**Crystals of space group R-3m: calculated elastic constant C44, Debye temperature and elastic constant C11**

Calculated with PBEsol in the unnamed plane-wave code, the elastic constant C44, Debye temperature and elastic constant C11 of 9 crystals of space group R-3m are collected in the table below.

\begin{tabular}{lrrr}
\hline
crystal & C44 (GPa) & elastic Debye temperature (K) & C11 (GPa) \\
\hline
Nb2Fe3Mo & 87 & 470.2 & 411.2 \\
Pb2SeS & 49 & 217.7 & 96.7 \\
IrMo & 161 & 442.7 & 583.8 \\
MgSn2As2 & 35 & 258.5 & 100.0 \\
LiRhO2 & 34 & 448.5 & 259.1 \\
TiV2C2 & 114 & 763.8 & 459.6 \\
Ca3La3CdPb & 20 & 191.2 & 58.8 \\
Ni3Sn2P2 & 51 & 320.7 & 167.6 \\
Cu5Pt3 & 62 & 316.5 & 334.0 \\
\hline
\end{tabular}

Elastic constant C44 ranges from 20 GPa for Ca3La3CdPb up to 161 GPa for IrMo. By and large, elastic constant C11 increases along with elastic constant C44 across these crystals. Compare Pb2SeS with LiRhO2. The elastic constant C44 of Pb2SeS is higher (49 GPa against 34 GPa), yet its elastic constant C11 (96.7 GPa) is lower than that of LiRhO2 (259.1 GPa).